Surface energy and work function across films with (110) faces that contain indium

For 9 films with (110) faces that contain indium, the surface energy and work function were calculated with PBE, using VASP. The results are collected in the table that follows.

```
crystal        crystal structure    film  surface energy (J/m²)  work function (eV)
InSe(110)              rock salt   8.4 Å                  0.206                 4.3
In(110)                      bcc   5.4 Å                  0.314                 4.0
In4Au(110)                  Ccce   5.7 Å                  0.402                 4.0
Li3In(110)                 Fm-3m   4.7 Å                  0.558                 3.1
Al3In(110)                  Pmmm   4.8 Å                  0.610                 4.1
YInN2(110)                P4/mmm   4.8 Å                  0.765                 3.6
AlInCu(110)         half-Heusler  10.8 Å                  0.822                 4.4
Al3InCu2(110)               Fmm2   6.5 Å                  0.843                 4.4
ScInN2(110)               P4/mmm   4.6 Å                  0.845                 3.9
```

The work function does not appear to follow the surface energy in any recognisable way here. Averaged over the 3 crystals that contain aluminium, the work function is 4.3 eV. For the remainder, the average is 3.8 eV.